**Films that contain oxygen: surface energy and band gap**

The table below lists the surface energy and band gap of 16 films that contain oxygen, all calculated with PBE in CP2K.

| crystal | crystal structure | film | surface energy (J/m²) | band gap (eV) |
|---|---|---|---|---|
| RuO2(001) | rutile | 7.8 Å | 1.723 | 0.000 |
| TiIr2WO8(010) | Immm | 9.7 Å | 1.436 | 0.000 |
| WO2(001) | rutile | 6.8 Å | 1.540 | 0.000 |
| TiIrO4(010) | Cmmm | 13.1 Å | 0.806 | 0.000 |
| Na2La2Sb2O(100) | Imm2 | 7.0 Å | 0.614 | 0.000 |
| NaCo2AgO4(010) | C2/m | 4.3 Å | 1.316 | 0.000 |
| ZrGeO4(010) | Cmmm | 16.9 Å | 1.009 | 0.826 |
| MgZn2CdO4(11-20) | P3m1 | 8.4 Å | 0.828 | 1.122 |
| In2O3(0001) | R-3c | 9.8 Å | 1.081 | 1.317 |
| Mg4ZnO5(001) | Immm | 15.1 Å | 2.272 | 1.686 |
| SiO2(10-10) | P3_121 | 7.2 Å | 2.364 | 1.938 |
| ZrTiO4(100) | C2/m | 10.3 Å | 1.046 | 1.971 |
| TiO2(100) | P4_2/mnm | 6.9 Å | 0.730 | 2.019 |
| MgZnO2(100) | Pmn2_1 | 8.3 Å | 1.153 | 2.062 |
| LuTaO4(010) | Pc | 15.3 Å | 0.835 | 3.872 |
| ZrO2(001) | P2_1/c | 10.6 Å | 1.239 | 3.921 |

Knowing the surface energy of a crystal in this set tells you little about its band gap. Of the crystals listed, 3 contain zirconium. Their mean band gap is 2.239 eV, while the others have a mean of 1.078 eV.